Volume per atom and density of elemental crystals

The table holds the volume per atom and density of 6 elemental crystals. All values are my own calculations with revPBE+D3, run in GPAW.

```json
[
  {"crystal": "Se", "structure": "P3_121", "volume per atom (Å³)": 25.954, "density (g/cm³)": 5.053},
  {"crystal": "In", "structure": "Pm-3m", "volume per atom (Å³)": 29.166, "density (g/cm³)": 6.537},
  {"crystal": "Sb", "structure": "Pm-3m", "volume per atom (Å³)": 29.440, "density (g/cm³)": 6.868},
  {"crystal": "Te", "structure": "P3_121", "volume per atom (Å³)": 33.024, "density (g/cm³)": 6.416},
  {"crystal": "Bi", "structure": "Pm-3m", "volume per atom (Å³)": 34.234, "density (g/cm³)": 10.137},
  {"crystal": "K", "structure": "bcc", "volume per atom (Å³)": 72.076, "density (g/cm³)": 0.901}
]
```

In this set the volume per atom does not follow the density in any clear way. For the density I divide the mean atomic mass (in u) by the volume per atom (in Å³). The factor 1.6605 converts the result to g/cm³. Of all entries, K comes out with the largest volume per atom (72.076 Å³), while Se has the smallest (25.954 Å³).